**Phosphorus vacancies compared by outward shift of the neighbours and defect formation energy**

This table covers 6 phosphorus vacancies. Its columns hold the outward shift of the neighbours and defect formation energy, which we obtain from PBE calculations in VASP.

```
crystal   crystal structure                                               defect  mean outward shift of neighbours (Å)  defect formation energy (eV)
Al6GaBP8              P-42m            P vacancy (next to 1 B), cell of 31 atoms                                 0.572                           3.3
Mg2Ni3P                R-3m                          P vacancy, cell of 23 atoms                                 0.049                           2.7
CaAgP                 P-62m  P vacancy (next to 6 Ag and 3 Ca), cell of 26 atoms                                -0.064                           2.0
ZnGeAsP                 R3m                          P vacancy, cell of 27 atoms                                -0.122                           1.1
In6P5N                 C222            P vacancy (site 1 of 3), cell of 23 atoms                                -0.124                           2.1
CaAg2P2              I4/mmm                          P vacancy, cell of 24 atoms                                -0.168                           0.1
```

- The P vacancy in Al6GaBP8 has the largest outward shift of the neighbours in the table, 0.572 Å, and the P vacancy in CaAg2P2 has the smallest outward shift of the neighbours, -0.168 Å.
- Where the outward shift of the neighbours is larger, the defect formation energy tends to be higher too.
- Compare the P vacancy in CaAgP and the P vacancy in In6P5N. The outward shift of the neighbours of the P vacancy in CaAgP is larger, -0.064 Å against -0.124 Å, but its defect formation energy is lower: 2.0 eV against 2.1 eV.

The defect energies assume neutral defects and atoms exchanged with the pure elements.